We calculated lattice parameter c, Fermi velocity and volume per atom for 9 crystals with the hcp structure. The method was revTPSS, and the program was VASP 6.6.1.

| crystal | c (Å) | mean Fermi velocity (×10⁵ m/s) | volume per atom (Å³) |
|---|---|---|---|
| V | 4.626 | 3.223 | 13.4 |
| Co | 3.979 | 3.835 | 10.4 |
| Nb | 5.174 | 4.679 | 18.5 |
| Tc | 4.370 | 5.098 | 14.1 |
| Mo | 4.846 | 5.200 | 15.8 |
| Re | 4.442 | 5.800 | 14.5 |
| Os | 4.309 | 7.987 | 13.9 |
| Cd | 5.508 | 13.372 | 21.0 |
| Al | 4.698 | 14.626 | 16.2 |

Of all entries, Cd has the largest volume per atom (21.0 Å³). Co has the smallest (10.4 Å³). Sorting by the lattice parameter c roughly sorts the crystals by the volume per atom as well, in the same direction. V and Tc go against the tendency. The lattice parameter c is larger for V, at 4.626 Å against 4.370 Å. Its volume per atom is still smaller, at 13.4 Å³ against 14.1 Å³.